All mean nearest-neighbour distance and surface energy values for the 9 films that contain aluminium below were calculated in SIESTA at the AM05 level.

```
crystal        crystal structure    film  mean nearest-neighbour distance (Å)  surface energy (J/m²)
AlP(10-10)              wurtzite  13.4 Å                               2.3478                   0.84
ZnAl4Cu(100)                I422   6.2 Å                               2.5114                   1.30
Al2CuAg2(001)               Immm  20.4 Å                               2.6613                   1.48
Y2AlNi2(100)                Immm   6.2 Å                               2.5376                   1.67
Al3Ni2(10-11)               R-3m   9.5 Å                               2.3985                   1.77
Zr3Al(0001)             P6_3/mmc  10.0 Å                               2.9702                   1.96
AlCoRh(11-20)               P3m1   6.7 Å                               2.4294                   2.37
AlN(11-20)              wurtzite   9.4 Å                               1.8520                   2.52
AlRu(110)              CsCl type  10.5 Å                               2.5633                   2.65
```

No evident connection between the mean nearest-neighbour distance and the surface energy emerges from these data. Y2AlNi2(100) and AlRu(110) nearly match in mean nearest-neighbour distance, at 2.5376 Å and 2.5633 Å, but not in surface energy, where they give 1.67 J/m² and 2.65 J/m². At one end of the range stands AlRu(110), whose surface energy of 2.65 J/m² is the highest in the table, and at the other end AlP(10-10), with 0.84 J/m².